For 9 crystals of space group Amm2, we calculated the net spin moments per atom with PBE, using SIESTA. The results are collected in the table below. Before the calculations reported here, each structure was relaxed with PBEsol. The mean atomic mass is not produced by the calculations but is fixed by the formula.

| crystal | net moment per atom (μB) | mean atomic mass (u) |
|---|---|---|
| TaNb2Co3SiGe2 | 0.2 | 79.66 |
| Co4NiPt3B4 | 0.4 | 76.91 |
| MnFeNi9Pt | 1.0 | 69.51 |
| Co5Ru | 1.2 | 65.96 |
| Ti3Co2PdGe3 | 0.1 | 65.09 |
| MnAlBi2O6 | 0.4 | 59.59 |
| Fe3Co4Ni | 1.8 | 57.74 |
| Co4Ni3PtB4 | 0.3 | 54.18 |
| Fe2CoNi3B6 | 0.2 | 34.30 |

At the top end of the net spin moment per atom values sits Fe3Co4Ni with 1.8 μB. At the bottom end is Ti3Co2PdGe3 with 0.1 μB. Comparing the mean atomic mass with the net spin moment per atom, no clear trend emerges across these crystals. Averaged over the 3 crystals that contain iron, the net spin moment per atom is 1.0 μB. For the remaining crystals it is 0.4 μB.

Whether all of these crystals can actually be made is not something these calculations can answer, and some of them are purely hypothetical.